Calculated density and band gap for crystals of space group I-4m2 that contain phosphorus

For 9 crystals of space group I-4m2 that contain phosphorus, I calculated the density and band gap with r2SCAN in the unnamed code, and the results are in the table below. Unlike the other columns, the mean atomic mass is simply worked out from the formula.

| crystal | mean atomic mass (u) | density (g/cm³) | band gap (eV) |
|---|---|---|---|
| In5Bi2P3 | 108.50 | 5.933 | 0.00 |
| In5Sb2P3 | 91.05 | 5.162 | 0.19 |
| In5As2P3 | 81.69 | 5.058 | 0.62 |
| AlSb4As3P2 | 80.07 | 4.724 | 0.00 |
| InP | 72.90 | 4.694 | 0.98 |
| Y2CuPSe2 | 71.71 | 4.230 | 0.85 |
| Al2GaSb2P | 66.36 | 4.240 | 0.74 |
| Al2InAs2P | 58.27 | 4.077 | 1.71 |
| AlGaPN | 35.42 | 4.549 | 0.00 |

Each step down the group in In5As2P3 0.62 eV, In5Sb2P3 0.19 eV, In5Bi2P3 0.00 eV gives a lower value of the band gap. Broadly speaking, a crystal with a larger band gap has a lower density, but the pattern is not strict. Against this, In5As2P3 has a larger band gap than AlGaPN (0.62 eV against 0.00 eV), while its density is higher: 5.058 g/cm³ against 4.549 g/cm³. The same goes for In5Sb2P3 compared with AlSb4As3P2. Its band gap is larger, 0.19 eV versus 0.00 eV, but its density, at 5.162 g/cm³, is higher than the 4.724 g/cm³ of AlSb4As3P2.